# Maximum gap near the Fermi level and defect formation energy across point defects in crystals that contain aluminium

Below are 14 point defects in crystals that contain aluminium with their maximum gap near the Fermi level and defect formation energy, calculated with PBE using SIESTA.

| crystal | crystal structure | defect | max. gap near the Fermi level (eV) | defect formation energy (eV) |
|---|---|---|---|---|
| Sr2TaAlO6 | Fm-3m | Sr vacancy, cell of 39 atoms | 3.681 | 8.67 |
| Al3Ga2InN6 | P3m1 | Al interstitial, cell of 49 atoms | 0.594 | 5.88 |
| Al3GaO6 | R-3 | O vacancy, cell of 39 atoms | 3.640 | 5.63 |
| AlB4P5 | Cm | P vacancy (site 4 of 5), cell of 29 atoms | 0.239 | 5.29 |
| Sc3AlGa2N6 | C2/m | Ga vacancy, cell of 35 atoms | 1.526 | 5.19 |
| Al2GaInO6 | R3 | In-on-Al antisite (site 1 of 2), cell of 40 atoms | 2.783 | 4.47 |
| Ba2AlSbO6 | P4/mmm | O vacancy (next to 1 Al and 1 Sb), cell of 29 atoms | 1.119 | 2.27 |
| AlIn3P4 | P-4m2 | P-on-In antisite (site 1 of 2), cell of 32 atoms | 0.266 | 2.23 |
| Al5GaN6 | Cm | Ga-on-Al antisite (site 3 of 5), cell of 36 atoms | 3.550 | 1.92 |
| Al2CuAgO4 | P-6m2 | O interstitial, cell of 33 atoms | 0.419 | 0.83 |
| Al3GaIn2N6 | Cm | F interstitial, cell of 37 atoms | 1.742 | −0.13 |
| ScAlO3 | R3c | Sc-on-Al antisite, cell of 40 atoms | 4.465 | −0.93 |
| RbHf2AlS5O | Amm2 | Rb interstitial, cell of 31 atoms | 0.680 | −2.46 |
| AlInO3 | C2/m | Al-on-In antisite, cell of 30 atoms | 2.163 | −3.30 |

Of all entries, the Sr vacancy in Sr2TaAlO6 has the highest defect formation energy (8.67 eV) and the Al-on-In antisite in AlInO3 the lowest defect formation energy (−3.30 eV). There is no obvious link between the maximum gap near the Fermi level and the defect formation energy here. These energies are for neutral defects, taking the pure elements as the source and sink of atoms.